## The mean nearest-neighbour distance, effective electron mass and band gap of crystals of three elements

Collected here are the mean nearest-neighbour distance, effective electron mass and band gap of 11 crystals of three elements, as obtained from GFN1-xTB calculations in tblite 0.8.0. Unlike the other columns, the mean atomic mass is not calculated but follows directly from the formula.

| crystal | mean atomic mass (u) | mean nearest-neighbour distance (Å) | electron mass (mₑ) | band gap (eV) |
|---|---|---|---|---|
| W3MoS8 (Pmm2) | 75.3 | 2.4186 | 0.82 | 1.4 |
| Ag2IBr (C2/m) | 105.6 | 2.9398 | 0.42 | 1.7 |
| Si4GeC5 (Imm2) | 24.5 | 1.9396 | 0.41 | 2.1 |
| Cu2BrCl (P3m1) | 60.6 | 2.4232 | 0.38 | 1.8 |
| B3PN2 (Cmc2_1) | 15.2 | 1.6646 | 1.30 | 4.8 |
| B5P4N (Cm) | 19.2 | 1.8311 | 0.93 | 1.8 |
| B3P2N (P3m1) | 18.1 | 1.7900 | 0.49 | 0.4 |
| AlB5N6 (R3) | 13.8 | 1.6031 | 2.09 | 5.2 |
| B6PN5 (P-62m) | 13.8 | 1.4981 | 0.49 | 1.1 |
| B3AsN2 (Cm) | 22.6 | 1.5576 | 0.62 | 1.2 |
| W4Se7S (P3m1) | 110.0 | 2.5029 | 0.70 | 1.1 |

- The mean nearest-neighbour distance spans from 1.4981 Å for B6PN5 up to 2.9398 Å for Ag2IBr.
- On the whole, a larger mean nearest-neighbour distance goes with a higher mean atomic mass in this table.
- Against this trend, B3PN2 has a larger mean nearest-neighbour distance than B3AsN2 (1.6646 Å and 1.5576 Å), but a mean atomic mass that is lower, 15.2 u as opposed to 22.6 u.